For 9 point defects in crystals that contain ruthenium, the distance to the site's neighbours, change in volume per atom and maximum gap near the Fermi level given below were obtained from PBEsol calculations performed in the unnamed plane-wave code.

<table>
<tr><th>crystal</th><th>crystal structure</th><th>defect</th><th>mean distance to neighbours (Å)</th><th>change in volume (%)</th><th>max. gap near the Fermi level (eV)</th></tr>
<tr><td>RuP4</td><td>P-1</td><td>Tc-doped, cell of 30 atoms</td><td>2.3504</td><td>0.33</td><td>1.069</td></tr>
<tr><td>Al2Ru</td><td>Fddd</td><td>25% Si</td><td>2.6238</td><td>-1.91</td><td>0.476</td></tr>
<tr><td>RuSi</td><td>P2_13</td><td>Os-doped, cell of 32 atoms</td><td>2.6915</td><td>0.24</td><td>0.205</td></tr>
<tr><td>RuPSe</td><td>P2_1/c</td><td>8.33% Te</td><td>2.5282</td><td>2.22</td><td>0.227</td></tr>
<tr><td>LaSc2RuO6</td><td>R3</td><td>Al-doped, cell of 40 atoms</td><td>1.9695</td><td>-0.92</td><td>1.421</td></tr>
<tr><td>Ba2LaRuO6</td><td>R-3</td><td>F-doped, cell of 30 atoms</td><td>2.1464</td><td>0.57</td><td>1.078</td></tr>
<tr><td>RuS2</td><td>Pa-3</td><td>Se-doped, cell of 48 atoms</td><td>2.3666</td><td>0.61</td><td>0.447</td></tr>
<tr><td>RuTeSe</td><td>Pmn2_1</td><td>As-doped, cell of 24 atoms</td><td>2.5248</td><td>-0.13</td><td>0.226</td></tr>
<tr><td>RuP3</td><td>P-1</td><td>Te-doped, cell of 48 atoms</td><td>2.4569</td><td>1.82</td><td>0.916</td></tr>
</table>

For the majority of entries, a larger distance to the site's neighbours is accompanied by a smaller maximum gap near the Fermi level. The tendency does not hold for Al2Ru with 25% Si relative to As-doped RuTeSe: with 2.6238 Å against 2.5248 Å, Al2Ru with 25% Si has the larger distance to the site's neighbours, but its maximum gap near the Fermi level of 0.476 eV is larger than that of As-doped RuTeSe, 0.226 eV. The maximum gap near the Fermi level of Al-doped LaSc2RuO6, 1.421 eV, is the largest maximum gap near the Fermi level in the set. At the other end lies Os-doped RuSi, with 0.205 eV. Although the distance to the site's neighbours of Tc-doped RuP4 (2.3504 Å) is close to that of Se-doped RuS2 (2.3666 Å), the maximum gap near the Fermi level is 1.069 eV for Tc-doped RuP4 and 0.447 eV for Se-doped RuS2.